Calculated degree of spin polarisation near the Fermi level, density of states near the Fermi level, net spin moment per atom and formation energy of crystals of four elements

Here the calculated degree of spin polarisation near the Fermi level, density of states near the Fermi level, net spin moment per atom and formation energy are shown for 12 crystals of four elements. The values come from PBEsol calculations carried out in SIESTA 5.4.2.

```
crystal      structure  degree of spin polarisation (%)  DOS within 0.2 eV of the Fermi level (states/eV per atom)  net moment per atom (μB)  formation energy (eV/atom)
Sr2ZrOsO6       P4/mmm                                3                                                       0.33                     0.030                     -2.6967
SrMnCuAs2        I-4m2                               25                                                       0.36                     0.757                     -0.5675
SrZrFe2O6       P4/mmm                               59                                                       0.48                     0.465                     -2.2053
Mn3Cu3Sb2P        P3m1                               26                                                       0.48                     1.437                      0.2400
Cs2TiPCl         P-6m2                               84                                                       0.56                     0.378                     -0.9062
CrWCN            I-4m2                               22                                                       0.63                     0.498                     -0.2243
MnFe3CoPd3       P-4m2                               52                                                       0.64                     1.855                      0.0133
Fe2Co2Ni3Pd       Pmm2                               58                                                       0.73                     1.392                     -0.0351
Fe2Ni2Pt3Rh       Cmmm                               27                                                       0.75                     1.180                     -0.1606
Mn2FePd4Pt        Pmm2                               35                                                       0.77                     1.548                     -0.1794
Co3NiCu3Ag       P-6m2                               62                                                       0.82                     0.674                      0.2469
InCo3NiCu3       P-6m2                               63                                                       0.99                     0.619                      0.2058
```

Of the crystals in the table, InCo3NiCu3 has the highest density of states near the Fermi level, at 0.99 states/eV per atom, and Sr2ZrOsO6 has the lowest, at 0.33 states/eV per atom. In this table, a higher formation energy mostly goes along with a higher density of states near the Fermi level. Mn2FePd4Pt and Mn3Cu3Sb2P are one counterexample. The formation energy of Mn3Cu3Sb2P (0.2400 eV/atom) is higher than that of Mn2FePd4Pt (-0.1794 eV/atom), but the density of states near the Fermi level of Mn3Cu3Sb2P (0.48 states/eV per atom) is lower than that of Mn2FePd4Pt (0.77 states/eV per atom). If only the 3 crystals that contain strontium are considered, the mean density of states near the Fermi level is 0.39 states/eV per atom. The remaining crystals give a mean of 0.71 states/eV per atom.